Calculations with r2SCAN+rVV10 in VASP were carried out for 13 crystals with the zinc-blende structure. The resulting elastic constant C12, band gap, shear modulus and lattice parameter a are summarized in the table.

```
crystal  C12 (GPa)  band gap (eV)  shear modulus (GPa)   a (Å)
SiC            136           1.69                204.2  4.3514
CdS             58           1.50                 15.9  5.8586
AlSb            43           1.43                 32.0  6.1673
BP              76           1.40                175.6  4.5269
CdSe            49           1.00                 14.2  6.1146
SnC            100           1.00                 93.1  5.0400
ZrC            139           0.71                 40.2  5.0816
HfC            159           0.54                 40.1  5.0135
GaSb            39           0.48                 31.4  6.1096
HgS             57           0.00                 13.3  5.9102
HgTe            38           0.00                 13.4  6.5403
InN            124           0.00                 53.2  4.9916
InBi            31           0.00                 15.6  6.7293
```

An inverse relation between lattice parameter a and shear modulus is seen: the crystals with a larger lattice parameter a mostly show a lower shear modulus. An exception to this tendency is provided by AlSb and HgS: AlSb has the larger lattice parameter a of the two (6.1673 Å against 5.9102 Å), yet its shear modulus (32.0 GPa) is higher than that of HgS (13.3 GPa). The highest shear modulus in the table is found for SiC (204.2 GPa), and the lowest shear modulus for HgS (13.3 GPa).